**Table: formation energy and density of states near the Fermi level for crystals that contain niobium**

The formation energy and density of states near the Fermi level of 8 crystals that contain niobium follow, all computed in SIESTA with revPBE.

| crystal | formation energy (eV/atom) | DOS within 0.2 eV of the Fermi level (states/eV per atom) |
|---|---|---|
| BaCaNb2O6 (Amm2) | -2.7532 | 0.27 |
| HfNb2O6 (C222) | -2.5205 | 0.61 |
| Ta2NbN3 (P-62m) | -1.2347 | 0.13 |
| TaNb2VN4 (R3m) | -1.0213 | 0.62 |
| NbN (zinc blende) | -0.7990 | 0.73 |
| ZrNbSi4 (Amm2) | -0.4950 | 0.47 |
| TaNbMo2 (P2/m) | -0.0865 | 0.71 |
| NbRe2 (CdI2 type) | 0.1226 | 0.84 |

Crystals with a higher density of states near the Fermi level tend to have a higher formation energy as well. Not every pair follows the rule. The density of states near the Fermi level of TaNb2VN4 is higher than that of ZrNbSi4, 0.62 states/eV per atom against 0.47 states/eV per atom, yet its formation energy, -1.0213 eV/atom, is lower than that of ZrNbSi4, -0.4950 eV/atom.